## Crystals of space group R3m that contain oxygen: calculated density and volume per atom

The density and volume per atom in this table belong to 13 crystals of space group R3m that contain oxygen and result from calculations with PET-OMat-S+D3(BJ) in UPET. The mean atomic mass is not a result of the calculations. It follows directly from the formula.

```
crystal    mean atomic mass (u)  density (g/cm³)  volume per atom (Å³)
Lu2O3                        80            9.474                13.949
In2O3                        56            6.720                13.721
KNbO3                        36            4.480                13.344
BaTi2PbO6                    54            6.932                12.846
PbTiO3                       61            8.018                12.553
AlInCdO4                     45            6.063                12.451
SrTiO3                       37            5.060                12.043
MgZnO2                       30            4.204                12.017
InGaZnO4                     45            6.228                11.956
Ga2O3                        37            5.932                10.494
AlGaO3                       29            4.591                10.468
Mg4Zn3O7                     29            5.003                 9.610
Al2O3                        20            3.707                 9.136
```

You can see a tendency for the density to be higher where the mean atomic mass is higher. The tendency breaks for KNbO3 and Mg4Zn3O7. With 36 u against 29 u, the mean atomic mass of KNbO3 is higher, yet its density (4.480 g/cm³) is lower than that of Mg4Zn3O7 (5.003 g/cm³). Why is KNbO3 less dense than Mg4Zn3O7 when its atoms weigh more? Its atoms occupy 13.344 Å³ each, while those of Mg4Zn3O7 occupy 9.610 Å³, and this more than makes up for the extra mass. Lu2O3 has the highest density in the table, 9.474 g/cm³, and Al2O3 has the lowest, 3.707 g/cm³.